The table lists the ionisation energy, electron affinity and band gap of 9 films with (110) faces. All values were calculated with PBE+D3(BJ) in Quantum ESPRESSO. The crystal structures were relaxed with PBEsol before these calculations.

| crystal | crystal structure | film | ionisation energy (eV) | electron affinity (eV) | band gap (eV) |
|---|---|---|---|---|---|
| RbH(110) | rock salt | 6.3 Å | 3.075 | 1.13 | 1.9 |
| SrCaSbI(110) | P4/mmm | 13.2 Å | 3.518 | 3.16 | 0.4 |
| BaS(110) | rock salt | 20.2 Å | 3.819 | 2.14 | 1.7 |
| InAs(110) | – | 9 Å, As at the surface | 4.879 | 4.02 | 0.9 |
| BAs(110) | zinc blende | 16.9 Å | 5.071 | 4.77 | 0.3 |
| CsI(110) | rock salt | 10.8 Å | 5.166 | 1.59 | 3.6 |
| AlCuSe2(110) | I-42d | 7.9 Å | 5.312 | 3.96 | 1.4 |
| RbCl(110) | CsCl type | 16.5 Å | 5.474 | 1.12 | 4.4 |
| CdSe(110) | zinc blende | 6.4 Å | 5.564 | 4.07 | 1.5 |

The electron affinity and the band gap tend to move in opposite directions. A crystal with a larger electron affinity usually has a smaller band gap. The trend does not hold for CdSe(110) and SrCaSbI(110). CdSe(110) has an electron affinity of 4.07 eV and SrCaSbI(110) one of 3.16 eV. Still, the band gap of CdSe(110) is larger: 1.5 eV against 0.4 eV. In the table, the band gap ranges from 0.3 eV for BAs(110) to 4.4 eV for RbCl(110). So RbCl(110) has the largest band gap and BAs(110) the smallest band gap.